Below are 10 crystals with the rock-salt structure with their density and volume per atom, calculated with r2SCAN+SOC using the unnamed plane-wave code. Unlike the other columns, the mean atomic mass needs no calculation. The formula gives it.

| crystal | density (g/cm³) | mean atomic mass (u) | volume per atom (Å³) |
|---|---|---|---|
| NbN | 8.3 | 53.5 | 10.7 |
| PbTe | 8.0 | 167.4 | 34.7 |
| PbS | 7.5 | 119.6 | 26.5 |
| CdSe | 6.9 | 95.7 | 23.0 |
| SnSe | 6.0 | 98.8 | 27.2 |
| ScTe | 5.6 | 86.3 | 25.5 |
| SnS | 5.1 | 75.4 | 24.4 |
| ScSe | 5.1 | 62.0 | 20.4 |
| AlSe | 4.4 | 53.0 | 20.2 |
| ScS | 3.6 | 38.5 | 17.7 |

The volume per atom mostly goes up with the mean atomic mass. NbN and AlSe run the other way. The mean atomic mass of NbN, at 53.5 u, is higher than the 53.0 u of AlSe, yet the volume per atom of NbN is smaller, at 10.7 Å³ against 20.2 Å³. Here is a series in which a single element moves down its group: ScS 17.7 Å³, ScSe 20.4 Å³, ScTe 25.5 Å³. The volume per atom goes up at every step.